Crystals of two elements: Debye temperature and density of states near the Fermi level

For 10 crystals of two elements, the table gives the Debye temperature and density of states near the Fermi level as calculated with PBE+D3 in CP2K.

| crystal | structure | elastic Debye temperature (K) | DOS within 0.2 eV of the Fermi level (states/eV per atom) |
|---|---|---|---|
| LaHg | CsCl type | 155.5 | 1.367 |
| SrCd | CsCl type | 175.0 | 0.707 |
| BaLi2 | P6/mmm | 164.2 | 0.697 |
| SrHg | CsCl type | 156.8 | 0.631 |
| LaPb3 | Cu3Au type | 150.1 | 0.625 |
| SrTl | CsCl type | 145.0 | 0.575 |
| LaIn3 | Cu3Au type | 222.6 | 0.510 |
| InTe | NiAs type | 201.6 | 0.345 |
| SiPb3 | P3m1 | 119.0 | 0.341 |
| GaBi | zinc blende | 180.0 | 0.107 |

Knowing the Debye temperature of a crystal here says little about its density of states near the Fermi level. Of all crystals listed, LaIn3 shows the highest Debye temperature, at 222.6 K, while SiPb3 shows the lowest, at 119.0 K.